This page collects the calculated elastic constant C44 and minimum optical phonon frequency of 11 crystals of three elements, obtained with PET-OMat-S+D3(BJ) in UPET.

```
crystal   structure  C44 (GPa)  min. optical phonon at Γ (cm⁻¹)
YScN2      I4_1/amd      132.5                               71
Si7SnC8        P3m1      129.3                               73
HfSi5N8         I-4      119.9                               67
Li7VO6           R3       78.9                              189
Ti3Si3N8        P-6       47.4                               87
AlGa4P5         R3m       44.4                               56
Bi3TeSe2      P-3m1       27.1                               19
Au3SbS3         R3c       26.2                               36
Sn3Se5S        P3m1        8.3                               20
TiPbBr6          R3        6.5                               28
Mg2PI           R3m        4.2                               47
```

Of all entries, Li7VO6 has the highest minimum optical phonon frequency (189 cm⁻¹) and Bi3TeSe2 the lowest minimum optical phonon frequency (19 cm⁻¹). On the whole, the elastic constant C44 is higher where the minimum optical phonon frequency is higher. Not all crystals follow this. Mg2PI has a higher minimum optical phonon frequency than Bi3TeSe2 (47 cm⁻¹ against 19 cm⁻¹) but a lower elastic constant C44 (4.2 GPa against 27.1 GPa).